We calculated the Fermi velocities of 7 crystals that contain oxygen with r2SCAN+D4 in VASP, and the results are listed below. The crystal structures had been relaxed beforehand with PBE+D3(BJ). Unlike the other columns, the mean atomic mass needs no calculation: it comes straight from the formula.

```
crystal          mean atomic mass (u)  mean Fermi velocity (×10⁵ m/s)
AlAuSeO (Pmm2)                  79.73                            6.00
GaCuO2 (P4mm)                   41.32                            5.13
GaHgO2 (P4mm)                   75.58                            4.36
AlInO2 (P4/mmm)                 43.45                            3.52
GaInO2 (P4mm)                   54.14                            2.98
InAuO2 (P4mm)                   85.95                            2.25
AlAuO2 (P4/mmm)                 63.99                            2.23
```

We looked for a connection between the mean atomic mass and the Fermi velocity in these data, but there is no clear one. Of all the crystals in the table, AlAuSeO has the highest Fermi velocity at 6.00 ×10⁵ m/s, while AlAuO2 has the lowest Fermi velocity at 2.23 ×10⁵ m/s.